## Outward shift of the neighbours and defect formation energy of magnesium vacancies

The table lists the outward shift of the neighbours and defect formation energy of 6 magnesium vacancies, calculated with LDA in SIESTA 5.4.2.

```
crystal	crystal structure	defect	mean outward shift of neighbours (Å)	defect formation energy (eV)
CaMg3H8	Immm	Mg vacancy (site 2 of 2), cell of 23 atoms	-0.2	3.5
MgZnF4	Cmmm	Mg vacancy, −2% biaxial strain in the (001) plane, cell of 23 atoms	0.1	12.8
MgCd2S3	P3m1	Mg vacancy, cell of 23 atoms	-0.1	5.9
KMgF3	cubic perovskite	Mg vacancy, cell of 39 atoms	0.0	13.5
Mg6SnAs	Amm2	Mg vacancy (next to 2 As and 10 Mg), cell of 31 atoms	-0.2	0.2
MgZnO2	Cm	Mg vacancy (site 1 of 3), cell of 23 atoms	0.2	8.9
```

Most crystals with a higher defect formation energy also show a larger outward shift of the neighbours. The tendency does not hold for the Mg vacancy in KMgF3 and the Mg vacancy in MgZnO2. Although the Mg vacancy in KMgF3 has a higher defect formation energy, 13.5 eV against 8.9 eV, its outward shift of the neighbours of 0.0 Å is smaller than the 0.2 Å of the Mg vacancy in MgZnO2.

The defects considered here are neutral. Defect energies are given for exchange of atoms with the pure elements.